Calculated Poisson's ratio, transverse speed of sound and elastic constant C44 of crystals of three elements

This table gives the Poisson's ratio, transverse speed of sound and elastic constant C44 of 19 crystals of three elements as calculated with PBEsol in VASP.

```
crystal          structure  Poisson's ratio  transverse speed of sound (km/s)  C44 (GPa)
KMg2Ga               F-43m            0.348                              1.78       10.5
CsGeCl3                R3m            0.193                              1.72       13.3
Cd6SeS5               P3m1            0.369                              1.86       14.6
Sn4PbSe5            I4/mmm            0.266                              2.15       17.1
Ca3AsBr3             Pm-3m            0.235                              2.61       17.5
BaAl2Te4              I422            0.244                              1.80       19.0
TaCu3S4              P-43m            0.249                              2.31       19.6
CdPbS2              P4/mmm            0.300                              2.11       21.6
YAlAg2             Heusler            0.398                              1.70       25.9
HgAl2Se4               I-4            0.267                              1.95       29.6
AlInP2                 R3m            0.285                              3.20       33.4
CuAuSn              I4/mmm            0.358                              1.70       35.6
In4SbP3              P-43m            0.297                              2.32       35.9
TlBiO3    cubic perovskite            0.285                              2.38       46.7
TiV2W              Heusler            0.373                              2.41       49.2
ZnSiN2                R-3m            0.284                              4.64       65.5
Mg5Zn2O7              R-3m            0.249                              4.70       85.4
NbIrRu2             P4/mmm            0.275                              3.45      228.5
Hf3TaB8             P6/mmm            0.161                              4.58      271.4
```

As a rule, where the elastic constant C44 is higher, the transverse speed of sound is higher too. The tendency does not hold for CuAuSn compared with Sn4PbSe5. With 35.6 GPa its elastic constant C44 is higher than the 17.1 GPa of Sn4PbSe5, while its transverse speed of sound of 1.70 km/s is lower than 2.15 km/s.